## Exercise: mean nearest-neighbour distance and minimum direct gap for films that contain germanium

We look at 10 films that contain germanium. The table gives their mean nearest-neighbour distance and minimum direct gap. The values were calculated in GPAW with PBEsol.

| crystal | crystal structure | film | mean nearest-neighbour distance (Å) | minimum direct gap (eV) |
|---|---|---|---|---|
| SiGe3Br(010) | – | 13 Å, H-capped, Br at the surface | 2.370 | 0.16 |
| NaGeNO(100) | Pca2_1 | 14.0 Å | 1.898 | 2.36 |
| Ge4SnTe5(010) | Cm | 8.4 Å | 2.797 | 0.49 |
| TiGe2O6(001) | C2/c | 10.5 Å | 1.784 | 2.76 |
| Cu2GeS3(010) | Cc | 11.1 Å | 2.236 | 0.46 |
| Ge4Te2SeS(010) | Cm | 10.0 Å | 2.553 | 0.71 |
| ZnGeN2(010) | Pna2_1 | 6.4 Å | 1.854 | 1.69 |
| Ge4TeSeS2(010) | Cm | 4.0 Å | 2.499 | 0.99 |
| SiGeO4(110) | I4_1md | 4.3 Å | 1.752 | 3.16 |
| GeSnN2(010) | Ima2 | 3.8 Å | 1.881 | 1.13 |

- Of all the crystals, Ge4SnTe5(010) has the largest mean nearest-neighbour distance. It is 2.797 Å. At the other end stands SiGeO4(110), with 1.752 Å.
- As a rule, the minimum direct gap is smaller in the crystals whose mean nearest-neighbour distance is larger. The rule is not strict.
- Not every pair follows the trend. Take Ge4SnTe5(010) and SiGe3Br(010), with a mean nearest-neighbour distance of 2.797 Å and 2.370 Å. The minimum direct gap values are 0.49 eV and 0.16 eV. So the minimum direct gap of Ge4SnTe5(010) is larger, against the trend.
- Compare NaGeNO(100) with GeSnN2(010). The mean nearest-neighbour distance is almost equal, 1.898 Å and 1.881 Å. But the minimum direct gap is 2.36 eV for NaGeNO(100) and 1.13 eV for GeSnN2(010).